# Computed mean nearest-neighbour distance and surface energy for films that contain aluminium

With PET-OMAD-S in UPET 0.3.1, the mean nearest-neighbour distance and surface energy were calculated for 13 films that contain aluminium. The table collects the results.

```json
[
  {"crystal": "Al2GaN3(11-20)", "crystal structure": "P-3m1", "film": "7.3 Å", "mean nearest-neighbour distance (Å)": 1.97, "surface energy (J/m²)": 2.812},
  {"crystal": "AlN(10-10)", "crystal structure": "wurtzite", "film": "10.8 Å", "mean nearest-neighbour distance (Å)": 1.84, "surface energy (J/m²)": 2.259},
  {"crystal": "NbAl3(100)", "crystal structure": "I4/mmm", "film": "7.6 Å", "mean nearest-neighbour distance (Å)": 2.68, "surface energy (J/m²)": 2.034},
  {"crystal": "ZrAl3(100)", "crystal structure": "I4/mmm", "film": "7.9 Å", "mean nearest-neighbour distance (Å)": 2.75, "surface energy (J/m²)": 1.787},
  {"crystal": "AlGaO3(11-20)", "crystal structure": "R3c", "film": "4.9 Å", "mean nearest-neighbour distance (Å)": 1.84, "surface energy (J/m²)": 1.682},
  {"crystal": "Al4RuMo(010)", "crystal structure": "Cmmm", "film": "4.2 Å", "mean nearest-neighbour distance (Å)": 2.59, "surface energy (J/m²)": 1.419},
  {"crystal": "AlP(110)", "crystal structure": "zinc blende", "film": "17.4 Å", "mean nearest-neighbour distance (Å)": 2.35, "surface energy (J/m²)": 1.020},
  {"crystal": "Al2InSbAs2(100)", "crystal structure": "Imm2", "film": "8.4 Å", "mean nearest-neighbour distance (Å)": 2.51, "surface energy (J/m²)": 0.586},
  {"crystal": "AlGaInAs3(100)", "crystal structure": "Imm2", "film": "4.1 Å", "mean nearest-neighbour distance (Å)": 2.45, "surface energy (J/m²)": 0.558},
  {"crystal": "AlGa2SbAs2(100)", "crystal structure": "Imm2", "film": "4.2 Å", "mean nearest-neighbour distance (Å)": 2.45, "surface energy (J/m²)": 0.551},
  {"crystal": "AlIn2SbAs2(11-20)", "crystal structure": "P3m1", "film": "4.3 Å", "mean nearest-neighbour distance (Å)": 2.55, "surface energy (J/m²)": 0.437},
  {"crystal": "AlInSbP(11-20)", "crystal structure": "P3m1", "film": "8.5 Å", "mean nearest-neighbour distance (Å)": 2.49, "surface energy (J/m²)": 0.356},
  {"crystal": "AlInSbN(11-20)", "crystal structure": "R3m", "film": "3.8 Å", "mean nearest-neighbour distance (Å)": 2.07, "surface energy (J/m²)": 0.315}
]
```

No clear connection between surface energy and mean nearest-neighbour distance can be seen in these data.